**Band gap, effective electron mass and effective hole mass of crystals of space group C2 that contain selenium: calculated values**

Calculations with PBE in GPAW 26.7.0 gave the band gap, effective electron mass and effective hole mass of 10 crystals of space group C2 that contain selenium, which the table reports. The geometries had been relaxed with PBEsol before the present calculations. The mean atomic mass requires no calculation. It is fixed by the formula.

```
crystal         band gap (eV)  mean atomic mass (u)  electron mass (mₑ)  hole mass (mₑ)
MgHgSnSe2S2             1.296                  80.8                 0.2            0.40
Al3GaAg4Te4Se4          0.834                  88.0                 0.1            0.26
CdHgSnSe2S2             0.883                  93.4                 0.1            0.29
Ge2Se3S                 1.519                  69.0                 0.6            0.45
Ga3In5Se8               0.420                  88.4                 0.3            0.27
Al3InCd2Se8             1.754                  75.2                 0.2            0.39
Zn2Cd2Te3Se             0.917                 102.2                 0.1            0.18
Hf2Se3S                 1.684                 104.3                 1.1            2.02
Be2Cd2Te3Se             1.659                  88.1                 0.2            0.24
AlGa3Ag4Te4Se4          0.492                  93.4                 0.1            0.16
```

Across the table, the effective electron mass mostly increases with the effective hole mass. CdHgSnSe2S2 and Be2Cd2Te3Se depart from this tendency. The effective hole mass of CdHgSnSe2S2 is larger (0.29 mₑ against 0.24 mₑ), but its effective electron mass is smaller (0.1 mₑ against 0.2 mₑ). Splitting the table gives 4 crystals that contain sulfur, with a mean effective hole mass of 0.79 mₑ. The other crystals average 0.25 mₑ. The effective hole mass is largest for Hf2Se3S, at 2.02 mₑ, and smallest for AlGa3Ag4Te4Se4, at 0.16 mₑ.